We ran PBEsol+U calculations in SIESTA on 11 crystals that contain fluorine, and the table shows the resulting band gap, density and net spin moment per atom. The mean atomic mass is not a result of the calculations but follows directly from the chemical formula.

| crystal | structure | band gap (eV) | density (g/cm³) | net moment per atom (μB) | mean atomic mass (u) |
|---|---|---|---|---|---|
| MnF2 | P4_2/mnm | 3.616 | 3.91 | 0.0 | 30.98 |
| AlNiF5 | Immm | 4.245 | 3.74 | 0.0 | 25.81 |
| NiF2 | P4_2/mnm | 4.048 | 4.82 | 0.0 | 32.23 |
| NiF2 | rutile | 4.676 | 4.80 | 0.0 | 32.23 |
| ZnCdCu2F8 | I422 | 2.771 | 5.56 | 0.2 | 38.07 |
| Cs2KCrF6 | Fm-3m | 3.636 | 4.39 | 0.3 | 47.09 |
| NaCoF4 | Cmmm | 2.160 | 3.42 | 0.7 | 26.32 |
| CsKMnF4 | I4mm | 2.992 | 4.00 | 0.7 | 43.28 |
| KMnTlF4 | I4mm | 2.198 | 5.28 | 0.7 | 53.49 |
| CrF3 | R-3c | 2.697 | 3.96 | 0.8 | 27.25 |
| MnF2 | rutile | 2.592 | 3.87 | 1.7 | 30.98 |

NiF2 (rutile) shows the largest band gap in this set, 4.676 eV, and NaCoF4 the smallest, 2.160 eV. Sorting the table by net spin moment per atom shows the band gap mostly falling, so crystals with a larger net spin moment per atom usually have a smaller band gap. CrF3 and NaCoF4 break the pattern: CrF3 has the larger net spin moment per atom of the two (0.8 μB versus 0.7 μB), and still its band gap (2.697 eV) is larger than that of NaCoF4 (2.160 eV). Splitting the table helps here: the 3 crystals that contain nickel reach a mean band gap of 4.323 eV, and the remaining ones 2.833 eV.